This table gives computed gap between filled and empty levels and maximum atomic spin moment for 15 point defects in crystals that contain bromine. The calculations used PBEsol as implemented in GPAW 26.7.0.

```
crystal      crystal structure                                                                      defect  gap between filled and empty levels (eV)  max. spin moment of an atom (μB)
Pb2CBr2O3               P4/mbm                                                  Se-doped, cell of 32 atoms                                      0.00                             0.261
Cs2BrCl                 P4/mmm  Cl interstitial, +1.2% biaxial strain in the (001) plane, cell of 33 atoms                                      0.41                             0.195
PbBrF                   P4/nmm                                                   S-doped, cell of 24 atoms                                      0.20                             0.384
CsCdBr3               P6_3/mmc                                                  Ag-doped, cell of 30 atoms                                      0.24                             0.282
CsRbIBr                 P4/mmm                                                   S-doped, cell of 32 atoms                                      0.30                             0.439
NiBr2                        –                                            S-doped, sheet, cell of 36 atoms                                      0.00                             1.360
Ca2Br3Cl                    Pm                                                  Bi-doped, cell of 24 atoms                                      0.74                             0.308
ZnH8Br2N4                 C2/m                                                  Si-doped, cell of 30 atoms                                      0.32                             0.202
Sb2S2IBr                     –                                                             16.7% Se, sheet                                      0.10                             0.157
NaBr                 rock salt                                                  Pb-doped, cell of 32 atoms                                      0.00                             0.165
Li5BrCl4                  Immm                                           Cl interstitial, cell of 31 atoms                                      0.44                             0.213
MgSn2Br6                 P-31m                                                Br vacancy, cell of 26 atoms                                      0.09                             0.133
CsK3IBr3                 Pm-3m                                                 K vacancy, cell of 31 atoms                                      0.00                             0.060
Cs2Mg2I3Br3                 Pm                                                                    11.1% Te                                      0.45                             0.290
Ba2BrClF2                 P4mm                                                 F vacancy, cell of 23 atoms                                      0.47                             0.028
```

The mean gap between filled and empty levels is 0.52 eV over the 4 crystals that contain chlorine. It is 0.15 eV over the remaining crystals. Knowing the gap between filled and empty levels of a crystal here does not indicate its maximum atomic spin moment in any clear way.